**Table of maximum shift of a host atom and outward shift of the neighbours for point defects in crystals that contain niobium**

We calculated the maximum shift of a host atom and outward shift of the neighbours of 7 point defects in crystals that contain niobium. The method was MACE-MPA-0+D3(BJ). The program was MACE. The results are collected in the table below.

| crystal | crystal structure | defect | max. shift of a host atom (Å) | mean outward shift of neighbours (Å) |
|---|---|---|---|---|
| Lu2TaNbO8 | P2 | Ta-on-Lu antisite (site 1 of 2), cell of 24 atoms | 0.20 | −0.133 |
| Li2TaNbO6 | R3 | Li vacancy (site 2 of 2), cell of 39 atoms | 0.11 | 0.092 |
| K3Ta2NbO9 | P-3m1 | Ta vacancy, cell of 29 atoms | 0.20 | 0.126 |
| NbInO4 | P2/c | In-on-Nb antisite, cell of 24 atoms | 0.24 | 0.130 |
| ScNbPb2O6 | Amm2 | O vacancy (next to 1 Nb), cell of 29 atoms | 0.26 | 0.261 |
| YNbO4 | P2_1 | Nb vacancy, cell of 23 atoms | 1.18 | 0.326 |
| Ta3NbO10 | Amm2 | O vacancy (site 1 of 6), cell of 27 atoms | 0.39 | 0.344 |

Let us start with the outward shift of the neighbours. The O vacancy in Ta3NbO10 has the largest outward shift of the neighbours in the table, at 0.344 Å. The Ta-on-Lu antisite in Lu2TaNbO8 has the smallest, at −0.133 Å. Now compare the maximum shift of a host atom with the outward shift of the neighbours. Crystals with a larger maximum shift of a host atom mostly have a larger outward shift of the neighbours as well. This is a tendency, not a strict rule. Take the Ta-on-Lu antisite in Lu2TaNbO8 and the Li vacancy in Li2TaNbO6 as a counterexample. Their maximum shift of a host atom values are 0.20 Å and 0.11 Å. Their outward shift of the neighbours values are −0.133 Å and 0.092 Å. So the Ta-on-Lu antisite in Lu2TaNbO8 has the larger maximum shift of a host atom, but its outward shift of the neighbours is smaller.